## Crystals of space group I-42m that contain sulfur: lattice parameter a, minimum direct gap and density

So what we're looking at is lattice parameter a, minimum direct gap and density for 11 crystals of space group I-42m that contain sulfur, all calculated with r2SCAN in the unnamed plane-wave code.

```
crystal    a (Å)  minimum direct gap (eV)  density (g/cm³)
LiMg2GaS4  5.647                    3.857             2.45
BaNa2SiS4  7.064                    3.346             2.86
LiMg2InS4  5.692                    3.286             2.72
KMg2InS4   6.531                    2.943             2.73
Ag3PS4     5.667                    1.718             4.62
CdAg2SiS4  5.549                    1.558             4.51
HfZnAu2S4  5.644                    1.503             7.12
ScGaCu2S4  5.493                    1.385             3.90
TiCdCu2S4  5.504                    1.009             4.30
ZnAu2SiS4  5.288                    0.773             6.25
ZnAg2SnS4  5.482                    0.671             4.78
```

If you sort by density, the minimum direct gap mostly goes down, so a higher density tends to come with a smaller minimum direct gap. If you compare Ag3PS4 with ScGaCu2S4, it goes against the trend. Ag3PS4 has the higher density (4.62 g/cm³ against 3.90 g/cm³), and still its minimum direct gap (1.718 eV) is larger than that of ScGaCu2S4 (1.385 eV). Another case of the same kind is HfZnAu2S4 next to TiCdCu2S4. Here HfZnAu2S4 sits at 7.12 g/cm³ in density and TiCdCu2S4 at 4.30 g/cm³, so HfZnAu2S4 is the one whose density is higher. Even so, HfZnAu2S4 has a minimum direct gap of 1.503 eV, which is larger than the 1.009 eV of TiCdCu2S4. For density, the two ends are HfZnAu2S4 at 7.12 g/cm³ and LiMg2GaS4 at 2.45 g/cm³.